Results for crystals that contain selenium: density, volume per atom and band gap

For 8 crystals that contain selenium, the following table gives the density, volume per atom and band gap as calculated with r2SCAN in the unnamed plane-wave code.

| crystal | structure | density (g/cm³) | volume per atom (Å³) | band gap (eV) |
|---|---|---|---|---|
| ZnSe | zinc blende | 5.3 | 22.7 | 1.87 |
| SnSeS | P3m1 | 4.9 | 26.0 | 1.29 |
| Mg3CdSe4 | I4/mmm | 4.9 | 21.2 | 0.80 |
| KScSe2 | P4/nmm | 3.8 | 26.6 | 0.66 |
| Ga3Se | Cu3Au type | 5.7 | 20.9 | 0.00 |
| SnSe2 | P4_2/mnm | 5.5 | 27.8 | 0.00 |
| PtTeSe | P3m1 | 9.4 | 23.6 | 0.00 |
| TeSe3 | Cu3Au type | 6.8 | 22.2 | 0.00 |

On the whole, the band gap falls as the density rises, with some exceptions. An exception is ZnSe: its density of 5.3 g/cm³ is higher than that of KScSe2 (3.8 g/cm³), while its band gap of 1.87 eV is larger than that of KScSe2 (0.66 eV).